Using Quantum ESPRESSO and PBE, we determined the maximum atomic spin moment and maximum gap near the Fermi level of 14 point defects in crystals that contain scandium. The table summarizes these results. The crystal structures had been relaxed with PBEsol before these calculations.

| crystal | crystal structure | defect | max. spin moment of an atom (μB) | max. gap near the Fermi level (eV) |
|---|---|---|---|---|
| ScAlO3 | R3c | Sc vacancy, cell of 39 atoms | 0.393 | 4.359 |
| Sc2GaInO6 | R3 | Cd-doped, cell of 40 atoms | 0.118 | 3.383 |
| ScAlGa2O6 | R3 | 16.7% N | 0.557 | 2.686 |
| ScTaO4 | I4_1md | W-doped, cell of 36 atoms | 0.334 | 2.662 |
| Sc3GaN4 | P-43m | F interstitial, cell of 33 atoms | 0.120 | 2.566 |
| ScInSi2O7 | C2 | 14.3% N | 0.475 | 1.960 |
| ScGa2InO6 | P-3m1 | Cd-doped, cell of 30 atoms | 0.219 | 1.921 |
| LaSc2BiO6 | R3 | 25% Zr | 0.135 | 1.864 |
| Sc2ZnSnO6 | R3 | 16.7% N | 0.600 | 1.835 |
| ScAl2InN4 | I-4 | 25% Cd, −1% biaxial strain in the (001) plane | 0.157 | 1.691 |
| ScAl2N3 | P3m1 | Sc vacancy, cell of 23 atoms | 0.505 | 1.688 |
| ScAl3In2N6 | P31m | In vacancy, cell of 35 atoms | 0.500 | 1.372 |
| Sc2Al3InN6 | P31m | Ge-doped, cell of 36 atoms | 0.183 | 1.141 |
| Sc2AlN3 | Cmc2_1 | Pb-doped, cell of 36 atoms | 0.102 | 0.861 |

The largest maximum gap near the Fermi level in the table was found for the Sc vacancy in ScAlO3, at 4.359 eV, and the smallest for Pb-doped Sc2AlN3, at 0.861 eV. No clear relation between the maximum atomic spin moment and the maximum gap near the Fermi level was found in this table.